**Worked example: gap between filled and empty levels and maximum atomic spin moment of point defects in crystals that contain sulfur**

We start from 11 point defects in crystals that contain sulfur. For each of them the table gives the gap between filled and empty levels and maximum atomic spin moment, calculated at the PBE level with Quantum ESPRESSO 7.5. We did not relax the structures again, since they had already been relaxed with PBEsol.

```
crystal   crystal structure                                             defect  gap between filled and empty levels (eV)  max. spin moment of an atom (μB)
MgSO4                  Pnma                                            6.25% N                                     1.041                              0.44
CaSO4                  Cmcm                                              25% Y                                     0.000                              0.33
NaS                    Cmcm  25% Ca, +1.5% biaxial strain in the (11-20) plane                                     0.000                              0.34
CdHgS2                   Cm  25% Mn, +0.8% biaxial strain in the (10-10) plane                                     0.000                              4.05
BaCSNCl              P2_1/m                                           12.5% As                                     0.831                              0.20
MnS                    R-3m                         Se-doped, cell of 28 atoms                                     0.480                              3.96
SiGeS4                  I-4                         As-doped, cell of 30 atoms                                     0.620                              0.30
In2S3                    Cc                                             25% Mg                                     0.365                              0.36
CdSbS2Br               C2/m                       Sb vacancy, cell of 29 atoms                                     0.000                              0.08
Cd2SeS                P-4m2        Cd vacancy (next to 4 Se), cell of 23 atoms                                     0.000                              0.00
CsCSN                  Pnma                                              25% B                                     0.021                              0.25
```

The 3 crystals that contain cadmium have a mean gap between filled and empty levels of 0.000 eV, the others one of 0.420 eV. We looked for a link between the maximum atomic spin moment and the gap between filled and empty levels in this table and found none that is clear.